Table of density and volume per atom for crystals of space group P3m1 that contain phosphorus

Using SevenNet with SevenNet-0, the density and volume per atom were calculated for 6 crystals of space group P3m1 that contain phosphorus. The table shows the results.

<table>
<tr><th>crystal</th><th>density (g/cm³)</th><th>volume per atom (Å³)</th></tr>
<tr><td>Al4As3P</td><td>3.30</td><td>22.851</td></tr>
<tr><td>Al2GaInP4</td><td>3.40</td><td>22.111</td></tr>
<tr><td>Ga3SbP2</td><td>4.67</td><td>23.297</td></tr>
<tr><td>Ga4As3P</td><td>4.82</td><td>23.003</td></tr>
<tr><td>Ga3SbAsP</td><td>4.94</td><td>24.479</td></tr>
<tr><td>In4As3P</td><td>5.17</td><td>28.685</td></tr>
</table>

A larger volume per atom mostly goes with a higher density in this table. Against this tendency, Al4As3P has a larger volume per atom than Al2GaInP4 (22.851 Å³ against 22.111 Å³) and still a lower density (3.30 g/cm³ against 3.40 g/cm³). For any crystal, density in g/cm³ = 1.6605 × (mean atomic mass in u) / (volume per atom in Å³). At the top of the range of volume per atom is In4As3P with 28.685 Å³. At the bottom is Al2GaInP4 with 22.111 Å³.